Crystals of space group Pmmm that contain ruthenium, calculated density and lattice parameter a

Calculated values of density and lattice parameter a for 7 crystals of space group Pmmm that contain ruthenium follow. Method: PBEsol. Program: GPAW.

```
crystal    density (g/cm³)   a (Å)
TaCoIrRu             16.27  3.7685
TiTaPtRu             14.28  3.6848
TaCoRhRu             13.66  3.7450
Ru3Mo                11.97  2.6929
TiTaCoRu             11.31  3.0408
TiTaAlRu              9.76  3.2556
Al8Co3Ru5             7.40  2.9351
```

The lattice parameter a is largest for TaCoIrRu and smallest for Ru3Mo, at 3.7685 Å and 2.6929 Å. Density and lattice parameter a tend to rise together: a higher density mostly means a larger lattice parameter a. The tendency fails for Ru3Mo compared with TiTaAlRu: density 11.97 g/cm³ against 9.76 g/cm³, yet lattice parameter a 2.6929 Å against 3.2556 Å, so its lattice parameter a is smaller despite its higher density.